Calculated maximum atomic spin moment and substitution energy of manganese-doped crystals

For 18 manganese-doped crystals we calculated the maximum atomic spin moment and substitution energy with PBEsol, using GPAW. The results are collected in the table below.

```
crystal	crystal structure	defect	max. spin moment of an atom (μB)	substitution energy (eV)
CdZnS2	P3m1	Mn-doped, cell of 32 atoms	4.09	0.7
Ag	fcc	Mn-doped, cell of 27 atoms	3.99	0.8
Fe3O4	Fd-3m	Mn-doped, cell of 28 atoms	3.94	-0.6
GaCuSe2	I-42d	Mn-doped, −1.6% biaxial strain in the (001) plane, cell of 32 atoms	3.60	1.1
Li6ZnCd	R-3m	Mn-doped, cell of 32 atoms	3.59	1.1
ScCd3	P6_3/mmc	Mn-doped, cell of 24 atoms	3.59	2.1
BiSbTe3	–	Mn-doped, sheet, cell of 20 atoms	3.51	0.8
Mg6GaCu	Amm2	Mn-doped, cell of 32 atoms	3.29	0.8
NbAlNi2	Heusler	Mn-doped, cell of 32 atoms	3.28	0.8
CuCSN	R3m	Mn-doped, cell of 32 atoms	3.23	1.1
SiGe	Cm	Mn-doped, cell of 36 atoms	2.98	2.1
Si6Ge5Sn	P3m1	Mn-doped, cell of 36 atoms	2.92	1.7
FeCo	CsCl type	Mn-doped, cell of 32 atoms	2.90	0.1
Fe	bcc	Mn-doped, cell of 32 atoms	2.27	0.2
ZrNbC2	R-3m	Mn-doped, cell of 28 atoms	2.23	2.9
Fe2B	I4/mcm	Mn-doped, cell of 24 atoms	1.74	0.0
TiNbH4	R-3m	Mn-doped, cell of 24 atoms	1.28	1.7
W2MoSi6	C222	Mn-doped, cell of 36 atoms	1.04	1.0
```

At 2.9 eV, the substitution energy of Mn-doped ZrNbC2 is the highest in the set. The lowest value, -0.6 eV, belongs to Mn-doped Fe3O4. We find no evident correlation between the substitution energy and the maximum atomic spin moment across these crystals. Averaged over the 4 crystals that contain iron, the substitution energy is -0.1 eV. For the other crystals the mean is 1.3 eV.

In each case the defect carries no charge, and the energy is referenced to exchange of atoms with the pure elements.